**Debye temperature, Poisson's ratio, lattice parameter a and shear modulus of crystals of space group P-4m2 that contain tellurium**

The table below lists the Debye temperature, Poisson's ratio, lattice parameter a and shear modulus of 6 crystals of space group P-4m2 that contain tellurium, calculated with PBE in the unnamed plane-wave code.

```
crystal     elastic Debye temperature (K)  Poisson's ratio   a (Å)  shear modulus (GPa)
CuHgTeS                               145           0.4013  4.0419                 11.0
CdHgTeS                               155           0.3553  4.4587                 13.3
ZnHgTeS                               166           0.3606  4.2721                 14.3
MgMnTe2                               174           0.3519  4.5191                 11.8
MgZn2HgTe4                            180           0.3110  4.5001                 16.5
MgZn2CdTe4                            191           0.3111  4.4931                 16.6
```

The lattice parameter a and the Poisson's ratio mostly move in opposite directions here: when the lattice parameter a is larger, the Poisson's ratio tends to be lower. MgMnTe2 and MgZn2HgTe4 go against this. The lattice parameter a of MgMnTe2 is larger (4.5191 Å against 4.5001 Å), but its Poisson's ratio is higher than that of MgZn2HgTe4 (0.3519 against 0.3110). For the 3 crystals that contain sulfur, the average lattice parameter a is 4.2576 Å. For all the others it is 4.5041 Å. Of all the crystals here, MgMnTe2 has the largest lattice parameter a (4.5191 Å), while CuHgTeS has the smallest (4.0419 Å).